Formation energy, density and mean nearest-neighbour distance of crystals that contain molybdenum

The table lists formation energy, density and mean nearest-neighbour distance for 12 crystals that contain molybdenum, calculated with SOGGA11 in VASP.

| crystal | formation energy (eV/atom) | density (g/cm³) | mean nearest-neighbour distance (Å) |
|---|---|---|---|
| Ga2Mo3 (P4/mbm) | 0.1356 | 9.2 | 2.55 |
| Al2Mo3 (P4/mbm) | 0.0380 | 7.4 | 2.54 |
| VMo7 (P4/mmm) | -0.0658 | 9.8 | 2.71 |
| TaMo7 (P4/mmm) | -0.0668 | 11.2 | 2.73 |
| Al2WMo5 (P-4m2) | -0.2353 | 9.8 | 2.55 |
| W3MoN4 (P-6m2) | -0.2404 | 14.5 | 2.17 |
| Al2RuMo5 (P-4m2) | -0.2520 | 8.8 | 2.52 |
| VAl2Mo5 (P-4m2) | -0.2767 | 8.1 | 2.53 |
| Mo3P2 (P4/mbm) | -0.3038 | 8.1 | 2.49 |
| Ta3MoN4 (P-6m2) | -1.0242 | 13.6 | 2.21 |
| V3MoN4 (P-6m2) | -1.0249 | 7.1 | 2.09 |
| Ti3MoN4 (P-6m2) | -1.2080 | 6.3 | 2.13 |

Where the formation energy is higher, the mean nearest-neighbour distance is mostly larger as well. An exception: the formation energy of Ga2Mo3 is higher than that of TaMo7 (0.1356 eV/atom against -0.0668 eV/atom), whereas its mean nearest-neighbour distance is smaller (2.55 Å against 2.73 Å). The mean formation energy is -0.8744 eV/atom for the 4 crystals that contain nitrogen and -0.1283 eV/atom for the remainder.